Each row of the table is one of 15 films with (110) faces, and the columns give the mean nearest-neighbour distance and minimum direct gap. These numbers were not measured but calculated, with PBEsol in SIESTA.

| crystal | crystal structure | film | mean nearest-neighbour distance (Å) | minimum direct gap (eV) |
|---|---|---|---|---|
| SiO2(110) | – | 12 Å, O at the surface | 1.616 | 3.961 |
| BiVO4(110) | I4_1/amd | 10.3 Å | 1.818 | 2.433 |
| CdF2(110) | fluorite | 5.8 Å | 2.292 | 2.928 |
| TiSnS4(110) | – | 8 Å, S at the surface | 2.400 | 0.497 |
| GaAgSe2(110) | I-42d | 4.3 Å | 2.423 | 2.412 |
| ZnSe(110) | zinc blende | 8.1 Å | 2.423 | 2.163 |
| GaAs(110) | zinc blende | 10.1 Å | 2.457 | 1.116 |
| Na2ClF(110) | P4/mmm | 10.6 Å | 2.458 | 5.245 |
| HgS(110) | zinc blende | 10.4 Å | 2.509 | 0.813 |
| LuMg2ScGa2(110) | – | 9 Å, Lu at the surface | 2.750 | 0.182 |
| MgTe2(110) | Pa-3 | 9.9 Å | 2.838 | 0.904 |
| CsTlICl(110) | P4mm | 17.1 Å | 3.146 | 2.738 |
| TlBr(110) | rock salt | 13.9 Å | 3.155 | 2.414 |
| RbBr(110) | rock salt | 9.7 Å | 3.319 | 4.088 |
| BaTe(110) | rock salt | 9.8 Å | 3.351 | 2.241 |

In this table, the minimum direct gap and the mean nearest-neighbour distance do not seem to be related in any clear way. The crystal with the largest minimum direct gap is Na2ClF(110) (5.245 eV), and the one with the smallest minimum direct gap is LuMg2ScGa2(110) (0.182 eV). On average, the minimum direct gap is 1.237 eV for the 3 crystals that contain gallium and 2.535 eV for all the others.